### Computed mean nearest-neighbour distance, maximum atomic spin moment, degree of spin polarisation near the Fermi level and density for a set of crystals that contain iron

The following table holds the mean nearest-neighbour distance, maximum atomic spin moment, degree of spin polarisation near the Fermi level and density of 10 crystals that contain iron. The values come from calculations in VASP with PBEsol.

\begin{tabular}{lrrrrr}
\hline
crystal & structure & mean nearest-neighbour distance (Å) & max. spin moment of an atom (μB) & degree of spin polarisation (\%) & density (g/cm³) \\
\hline
Fe2NiPt & P2/m & 2.560 & 2.754 & 46.69 & 12.43 \\
MnFe5Co2Pt2 & P4/mmm & 2.454 & 2.732 & 23.89 & 11.83 \\
Fe3NiPdPt & P4mm & 2.484 & 2.985 & 70.52 & 11.48 \\
LaFe2Pb2 & I4/mmm & 2.786 & 2.637 & 37.62 & 9.88 \\
FeCo & P2\_1/m & 2.392 & 2.542 & 65.09 & 8.75 \\
MnFeCo2 & C2/m & 2.414 & 2.380 & 1.61 & 8.69 \\
Fe3CoNi & Fmm2 & 2.411 & 2.547 & 40.63 & 8.69 \\
Fe5Co3 & Im-3m & 2.427 & 2.653 & 34.77 & 8.60 \\
Mn2Fe2Ni & I4mm & 2.401 & 2.476 & 19.18 & 8.49 \\
In8CdFe & C222 & 2.701 & 1.751 & 28.95 & 7.49 \\
\hline
\end{tabular}

- In the table, the density of Fe2NiPt (12.43 g/cm³) is the highest, and that of In8CdFe (7.49 g/cm³) the lowest.
- The maximum atomic spin moment and the density tend to rise together: where the maximum atomic spin moment is larger, the density is mostly higher as well.
- Compared with FeCo, Fe5Co3 has a larger maximum atomic spin moment (2.653 μB against 2.542 μB) but a density that is lower (8.60 g/cm³ against 8.75 g/cm³). This pair runs against the tendency.
- A mean density of 11.91 g/cm³ is found for the 3 crystals that contain platinum, compared with 8.66 g/cm³ for the rest.